For 12 crystals of space group I-4m2 I calculated the elastic constant C44, density and Debye temperature with PBEsol, using the unnamed plane-wave code, and collected the results in the table below.

\begin{tabular}{lrrr}
\hline
crystal & C44 (GPa) & density (g/cm³) & elastic Debye temperature (K) \\
\hline
Si4GeC5 & 230 & 3.8 & 1017.98 \\
TaNb2VC4 & 177 & 9.2 & 728.46 \\
NbWO4 & 46 & 8.5 & 539.63 \\
CoNiCuMo & 118 & 9.9 & 446.78 \\
NbInO4 & 22 & 5.4 & 370.25 \\
TiTa2NbGe4 & 26 & 9.5 & 324.30 \\
Zn5Se2S3 & 44 & 4.7 & 317.37 \\
Cd5Se2S3 & 24 & 5.2 & 202.37 \\
Mg2Zn2CdTe5 & 20 & 4.9 & 189.25 \\
ZnCd4Te4Se & 21 & 5.8 & 174.09 \\
Mg2Cd3Te5 & 18 & 5.0 & 166.32 \\
Hg5Se2S3 & 23 & 7.8 & 155.76 \\
\hline
\end{tabular}

- If you sort by elastic constant C44, Si4GeC5 comes out on top with 230 GPa and Mg2Cd3Te5 at the bottom with 18 GPa.
- On the whole, Debye temperature and elastic constant C44 rise together here. Where the Debye temperature is higher, the elastic constant C44 is usually higher as well.
- Compare Mg2Zn2CdTe5 with Hg5Se2S3. Although Mg2Zn2CdTe5 has the higher Debye temperature, 189.25 K against 155.76 K, its elastic constant C44 of 20 GPa is lower than that of Hg5Se2S3, 23 GPa.